# Crystals that contain oxygen: effective hole mass, density, mean nearest-neighbour distance and minimum direct gap

LAK calculations in VASP give the effective hole mass, density, mean nearest-neighbour distance and minimum direct gap of the 11 crystals that contain oxygen listed here.

```
crystal,hole mass (mₑ),density (g/cm³),mean nearest-neighbour distance (Å),minimum direct gap (eV)
BaTiAl2O6 (P4/mmm),2.017,5.3,1.99,1.1
Sn2O3 (P2_1/c),1.415,6.6,2.09,1.9
ZnSn2O3 (C2/m),1.051,5.7,2.12,2.0
Sr2TiO4 (I4/mmm),1.531,4.9,2.13,2.8
TiSn3O8 (I-42m),2.069,6.5,1.96,3.0
Nb2O5 (Pmmn),2.164,4.3,1.88,3.2
ZrTiPb2O6 (I4mm),0.588,7.7,2.06,3.3
CaHfAl2O6 (P4/mmm),0.849,6.3,1.97,3.4
Ta2O5 (Pmmn),2.207,7.4,1.90,3.8
YTaGe2O8 (I-4m2),2.771,6.2,1.83,4.4
TiSi2O6 (C2),2.780,2.6,1.64,4.9
```

The mean nearest-neighbour distance is largest for Sr2TiO4 and smallest for TiSi2O6, at 2.13 Å and 1.64 Å. As a rule, where the mean nearest-neighbour distance is larger, the effective hole mass is smaller. Exceptions exist. For Sr2TiO4, the mean nearest-neighbour distance is 2.13 Å and the effective hole mass 1.531 mₑ, for ZrTiPb2O6 they are 2.06 Å and 0.588 mₑ, so the mean nearest-neighbour distance of Sr2TiO4 is larger while its effective hole mass is larger. For TiSn3O8, mean nearest-neighbour distance 1.96 Å and effective hole mass 2.069 mₑ, for CaHfAl2O6, 1.97 Å and 0.849 mₑ: close in mean nearest-neighbour distance, clearly apart in effective hole mass.